This table covers 8 crystals that contain silicon. Their density of states near the Fermi level and maximum atomic spin moment were calculated in GPAW with local orbitals at the PBEsol level.

```
crystal         structure  DOS within 0.2 eV of the Fermi level (states/eV per atom)  max. spin moment of an atom (μB)
MnCo2Si           Heusler                                                      0.307                              2.86
VWSi         half-Heusler                                                      0.886                              0.86
Cu2SiPbO6              R3                                                      0.488                              0.62
CoRuSi2              P2_1                                                      0.637                              0.49
Co3RuSi3Ge             R3                                                      0.703                              0.17
HfCoIrSi2            Cmme                                                      0.463                              0.17
CoSi2              P4/mmm                                                      0.589                              0.07
Hf3Co3Si2Ge           P-6                                                      0.673                              0.00
```

Here the maximum atomic spin moment does not follow the density of states near the Fermi level in any obvious way.